# Calculated surface energy and density of states near the Fermi level of films with (110) faces

For 17 films with (110) faces, the table gives the surface energy and density of states near the Fermi level, all calculated in Quantum ESPRESSO 7.5 at the PBEsol level.

```
crystal        crystal structure    film  surface energy (J/m²)  DOS within 0.2 eV of the Fermi level (states/eV per atom)
K(110)                       bcc  14.8 Å                  0.114                                                       0.80
CdSe(110)              rock salt  12.0 Å                  0.554                                                       0.14
PtSn4(110)                  Ccce  11.2 Å                  0.764                                                       0.45
Si(110)                 I4_1/amd  21.9 Å                  1.340                                                       0.39
ZnCu(110)              CsCl type  12.3 Å                  1.372                                                       0.29
Zr2CuPt(110)              P4/mmm   9.4 Å                  1.686                                                       1.00
IrO2(110)                 rutile   9.5 Å                  1.714                                                       0.67
MnCoNiPd(110)               Pmm2   4.2 Å                  1.983                                                       1.10
Al5CoNi4(110)             P4/mmm   4.0 Å                  2.001                                                       0.85
CoNiRu2(110)                Pmmm   4.2 Å                  2.395                                                       1.30
AgW4(110)                 I4/mmm   4.6 Å                  2.441                                                       0.97
Al2RhRu(110)              P4/mmm   4.2 Å                  2.556                                                       1.01
TaAlCo2(110)              P4/mmm   7.9 Å                  2.649                                                       1.02
MnAlCo2(110)             Heusler   6.0 Å                  2.690                                                       1.03
Rh(110)                      fcc   8.0 Å                  2.867                                                       1.61
Fe(110)                      bcc   9.8 Å                  2.893                                                       1.13
IrRu(110)                 P4/mmm   7.6 Å                  3.490                                                       1.22
```

There is a general tendency here: the density of states near the Fermi level is mostly higher where the surface energy is higher. Compare ZnCu(110) with K(110). Although the surface energy of ZnCu(110) is higher (1.372 J/m² against 0.114 J/m²), its density of states near the Fermi level is lower, at 0.29 states/eV per atom against 0.80 states/eV per atom.